The following table contains the electron affinity and surface energy relative to the bulk and H2 of 10 films with (110) faces. These values were obtained by calculation with PBEsol, run in GPAW.

\begin{tabular}{lrrrr}
\hline
crystal & crystal structure & film & electron affinity (eV) & surface energy against bulk and H2 (J/m²) \\
\hline
C(110) & diamond & 20.1 Å, H-capped & 0.96 & -0.786 \\
SnC(110) & zinc blende & 10.7 Å, H-capped & 2.80 & -0.220 \\
SiC(110) & zinc blende & 4.6 Å, H-capped & 2.69 & -0.046 \\
Si(110) & diamond & 9.6 Å, H-capped & 3.73 & 0.182 \\
SiGe(110) & zinc blende & 7.9 Å, H-capped & 3.41 & 0.259 \\
SiGe3(110) & C2/m & 7.6 Å, H-capped & 3.25 & 0.360 \\
Ge(110) & Ia-3 & 4.9 Å, H-capped & 3.44 & 0.372 \\
Ge3Sn(110) & C2/m & 8.0 Å, H-capped & 3.62 & 0.426 \\
GeSn(110) & zinc blende & 10.8 Å, H-capped & 3.93 & 0.437 \\
Sn(110) & diamond & 11.5 Å, H-capped & 4.10 & 0.475 \\
\hline
\end{tabular}

A larger electron affinity was usually found in the crystals whose surface energy relative to the bulk and H2 was higher. Compared with Si(110), SiGe3(110) had a higher surface energy relative to the bulk and H2, 0.360 J/m² against 0.182 J/m², and yet a smaller electron affinity, 3.25 eV against 3.73 eV, contrary to the tendency. Averaged over the 3 crystals that contain carbon, the surface energy relative to the bulk and H2 was -0.351 J/m², and over the remaining ones 0.359 J/m². The surface energy relative to the bulk and H2 ranged from -0.786 J/m² for C(110) to 0.475 J/m² for Sn(110).